# Point defects in crystals that contain indium: computed change in volume per atom and distance to the site's neighbours

Using VASP at the PBE level, we obtain the change in volume per atom and distance to the site's neighbours of 15 point defects in crystals that contain indium, listed in the table.

```
crystal,crystal structure,defect,change in volume (%),mean distance to neighbours (Å)
In7As2P5,R3m,6.67% Sn,1.54,2.7700
Sc4Al2InN7,R3m,14.3% O,-0.41,2.2595
Al4GaInN6,Cm,8.33% S,5.85,2.3240
Ga3InP4,P-43m,12.5% Si,1.03,2.4474
In4Sb3As,P-43m,25% Sn,3.01,2.8832
CuInS2,I-42d,"Hg-doped, cell of 32 atoms",0.00,2.5780
Sc3In2N5,C2/m,16.7% Ti,-1.34,2.1948
AlGaInSb3,P3m1,"Zn-doped, +1% biaxial strain in the (0001) plane, cell of 24 atoms",-0.69,2.6808
InN,wurtzite,"Se-doped, cell of 36 atoms",4.03,2.6045
AlInAs2,P-4m2,25% Si,-0.45,2.5590
AlIn7As6P2,Pm,8.33% Ge,-0.06,2.6551
GaInN2,P-4m2,"Ge-doped, −2% biaxial strain in the (001) plane, cell of 32 atoms",0.50,1.9160
GaIn2Sb3,P3m1,8.33% Si,-0.88,2.6585
Ga3In5N8,P-4,"Ge-doped, cell of 32 atoms",0.44,1.9254
AlGaIn2Sb4,R3m,"Si-doped, cell of 32 atoms",-0.91,2.6809
```

The change in volume per atom spans from -1.34 % for Sc3In2N5 with 16.7% Ti to 5.85 % for Al4GaInN6 with 8.33% S. For these crystals, knowing the distance to the site's neighbours tells us little about the change in volume per atom. The distance to the site's neighbours barely separates Hg-doped CuInS2 (2.5780 Å) from Se-doped InN (2.6045 Å), while the change in volume per atom does: 0.00 % against 4.03 %.